## On the maximum atomic spin moment and band gap of single layers that contain sulfur

In this section we turn to 7 single layers that contain sulfur, whose maximum atomic spin moment and band gap were calculated with HSE03 using VASP 6.6.1 and are set out in the table below. It should be said that the structures were not relaxed in these calculations but had been relaxed beforehand with PBE.

| crystal | max. spin moment of an atom (μB) | band gap (eV) |
|---|---|---|
| CrSBr | 3.1 | 1.561 |
| Cr3CoS4Br4 | 3.1 | 1.164 |
| CrCoS2Br2 | 3.1 | 1.203 |
| NbCrS4 | 3.0 | 0.000 |
| Nb3VSe4S4 | 2.0 | 0.000 |
| HfVSe2S2 | 1.6 | 0.000 |
| ZrTiVS6 | 1.5 | 0.000 |

A tendency can be seen between the two properties, in that a larger band gap usually comes with a larger maximum atomic spin moment. Averaged over the 3 crystals that contain vanadium, the maximum atomic spin moment comes to 1.7 μB, compared with 3.1 μB for the remainder.